## Single layers that contain selenium and their computed work function and mean nearest-neighbour distance

Here is what I got for 14 single layers that contain selenium. The table lists their work function and mean nearest-neighbour distance, all calculated with PBEsol in GPAW 26.7.0.

```
crystal     work function (eV)  mean nearest-neighbour distance (Å)
NbW3Se4S4                  5.6                               2.4439
Zr2WSnSe8                  5.2                               2.5908
ZrHfVSe6                   5.5                               2.6710
VWSe2S2                    5.6                               2.3939
TaCrSe4                    5.1                               2.4958
Nb2SnSe6                   5.2                               2.6206
Ta4Se5S3                   5.6                               2.5050
Hf2TeSeS2                  4.9                               2.6021
InBiTeSe2                  5.8                               2.8285
Nb2TeSe2S                  5.4                               2.5418
ZrTiSe4                    5.3                               2.5751
WSeS                       5.2                               2.4430
Hf3TaSe2S6                 5.3                               2.5177
TaMoTe2Se2                 5.0                               2.6002
```

In this set, the work function and the mean nearest-neighbour distance don't seem to be connected in any obvious way. InBiTeSe2 has the largest mean nearest-neighbour distance in the table at 2.8285 Å, and VWSe2S2 has the smallest mean nearest-neighbour distance at 2.3939 Å.